The table below lists maximum atomic spin moment and gap between filled and empty levels for 6 antimony-doped crystals. All values were calculated with rev-vdW-DF2 in VASP.

| crystal | crystal structure | defect | max. spin moment of an atom (μB) | gap between filled and empty levels (eV) |
|---|---|---|---|---|
| WMoSe4 | P-6m2 | Sb-doped, cell of 24 atoms | 0.197 | 0.00 |
| PbHClO | Pnma | Sb-doped, cell of 32 atoms | 0.325 | 0.52 |
| MoSe2 | P6_3/mmc | Sb-doped, cell of 24 atoms | 0.234 | 0.00 |
| SnCl2 | Pnma | Sb-doped, cell of 24 atoms | 0.333 | 0.58 |
| CrSiTe3 | R-3 | Sb-doped, cell of 30 atoms | 3.044 | 0.25 |
| Mg3H4O5 | P-3m1 | Sb-doped, cell of 48 atoms | 0.272 | 0.04 |

Crystals with a larger gap between filled and empty levels tend to have a larger maximum atomic spin moment as well. For Sb-doped PbHClO and Sb-doped CrSiTe3 the pattern is reversed: Sb-doped PbHClO leads in gap between filled and empty levels (0.52 eV against 0.25 eV), yet its maximum atomic spin moment is smaller (0.325 μB against 3.044 μB).